Calculations with PBE in VASP 6.6.1 yield the mean nearest-neighbour distance, formation energy and net spin moment per atom of the 7 crystals of 5 elements in the table.

| crystal | structure | mean nearest-neighbour distance (Å) | formation energy (eV/atom) | net moment per atom (μB) |
|---|---|---|---|---|
| Fe2Co6Ni6PdPt | I4mm | 2.51 | -0.020 | 1.28 |
| LiFe3Co3Si2Ge2 | R3m | 2.38 | -0.286 | 0.53 |
| CeYZn2Cu2P4 | Pm | 2.49 | -0.768 | 0.09 |
| BaSr2CdFe2O6 | Cm | 2.12 | -1.863 | 0.53 |
| BaSrVSbO6 | Pm | 2.01 | -2.283 | 0.07 |
| SrCaTiRuO6 | Pmmm | 2.11 | -2.463 | 0.02 |
| SrNdTaZnO6 | F-43m | 2.16 | -2.645 | 0.30 |

In the table, the highest formation energy belongs to Fe2Co6Ni6PdPt (-0.020 eV/atom) and the lowest formation energy to SrNdTaZnO6 (-2.645 eV/atom). The mean nearest-neighbour distance and the formation energy tend to increase together across the table.

The tendency does not hold for SrNdTaZnO6 and BaSrVSbO6: the mean nearest-neighbour distance of SrNdTaZnO6 is larger (2.16 Å against 2.01 Å), but its formation energy, -2.645 eV/atom, is lower than that of BaSrVSbO6, -2.283 eV/atom. The 4 crystals that contain strontium have a mean formation energy of -2.313 eV/atom, the others one of -0.358 eV/atom.